**Crystals of three elements: band gap and effective electron mass**

Calculations with PBE in CP2K supply the band gap and effective electron mass of 9 crystals of three elements, which the following table sets side by side. The atomic positions and cell shapes are relaxed beforehand with PBE+D3(BJ).

```
crystal   structure  band gap (eV)  electron mass (mₑ)
Sn3Se2S4      P-3m1            0.8                0.35
WMoTe4        P-6m2            0.6                0.42
HfPtS4         P2/m            0.7                0.44
W4TeSe7        P3m1            0.7                0.50
HfSnS4         P3m1            1.0                0.55
ZrHf2S6         R-3            0.8                0.57
Hf5SeS9        P3m1            0.4                0.57
TaBiF8         Cmmm            3.1                1.08
NiIBr           R3m            0.5                1.88
```

No crystal here has a band gap above that of TaBiF8, 3.1 eV, and none falls below that of Hf5SeS9, 0.4 eV. The band gaps scatter without a clear trend when we order the crystals by effective electron mass. With PBE, band gaps typically turn out smaller than those found by measurement.